Here are Debye temperature, mean nearest-neighbour distance and longitudinal speed of sound for 6 crystals that contain sulfur. Every value was calculated with r2SCAN, using VASP.

```
crystal      structure  elastic Debye temperature (K)  mean nearest-neighbour distance (Å)  longitudinal speed of sound (km/s)
Pb4Te3S          Pm-3m                            192                                3.204                                3.25
Ca4Se3S          Pm-3m                            353                                2.942                                5.34
Hg2SeS            P3m1                            149                                2.599                                3.07
Cd4TeSeS2           Pm                            191                                2.599                                3.74
HgS        zinc blende                            158                                2.571                                3.24
InCdPS             R3m                            266                                2.536                                4.60
```

No clear trend links mean nearest-neighbour distance to Debye temperature in this set. Of all entries, Pb4Te3S shows the largest mean nearest-neighbour distance, 3.204 Å, and InCdPS the smallest, 2.536 Å.